Here we look at 14 point defects in crystals that contain arsenic. For each one, the maximum gap near the Fermi level and distance to the site's neighbours were computed with r2SCAN, using VASP, and the results are collected in the table.

\begin{tabular}{lrrrr}
\hline
crystal & crystal structure & defect & max. gap near the Fermi level (eV) & mean distance to neighbours (Å) \\
\hline
Ga4Sb3As & I-42m & Se-doped, cell of 32 atoms & 0.283 & 2.60 \\
Mg3SbAs & Pmm2 & 25\% Ge & 0.362 & 2.70 \\
In5As4P & Cm & 20\% Zn & 0.542 & 2.44 \\
Al7Sb6As & R3m & 3.57\% Zn & 0.729 & 2.62 \\
AlGa2SbAs2 & Cm & 8.33\% Ge & 0.923 & 2.43 \\
Li4Zn4As3P & P-43m & In-doped, cell of 24 atoms & 1.024 & 2.67 \\
Al2AsP & R3m & 14.3\% Sn & 1.178 & 2.59 \\
Al4InAs2P3 & Imm2 & Ge-doped, cell of 30 atoms & 1.222 & 2.43 \\
Ga3AlAs4 & Pmm2 & Si-doped, cell of 32 atoms & 1.229 & 2.40 \\
Al4GaInAs6 & C222 & Sb-doped, cell of 24 atoms & 1.507 & 2.62 \\
AlGa4AsP4 & R3m & Zn-doped, cell of 30 atoms & 1.518 & 2.36 \\
Al5As2P3 & R3m & Ga-doped, cell of 30 atoms & 1.656 & 2.41 \\
AlAs & zinc blende & P-doped, cell of 32 atoms & 1.772 & 2.39 \\
Al4AsP3 & Pm & 6.25\% Zn & 1.990 & 2.40 \\
\hline
\end{tabular}

Start by finding the ends of the range. Mg3SbAs with 25% Ge has the largest distance to the site's neighbours in the table, 2.70 Å, and Zn-doped AlGa4AsP4 has the smallest distance to the site's neighbours, 2.36 Å. There is a tendency here, though not a strict law. A larger distance to the site's neighbours generally goes with a smaller maximum gap near the Fermi level.

Not every pair follows this rule. Sb-doped Al4GaInAs6 has a larger distance to the site's neighbours than AlGa2SbAs2 with 8.33% Ge (2.62 Å against 2.43 Å), yet its maximum gap near the Fermi level is larger: 1.507 eV against 0.923 eV. In-doped Li4Zn4As3P and Se-doped Ga4Sb3As break the trend as well: In-doped Li4Zn4As3P has the larger distance to the site's neighbours (2.67 Å against 2.60 Å), yet its maximum gap near the Fermi level of 1.024 eV is larger than the 0.283 eV of Se-doped Ga4Sb3As.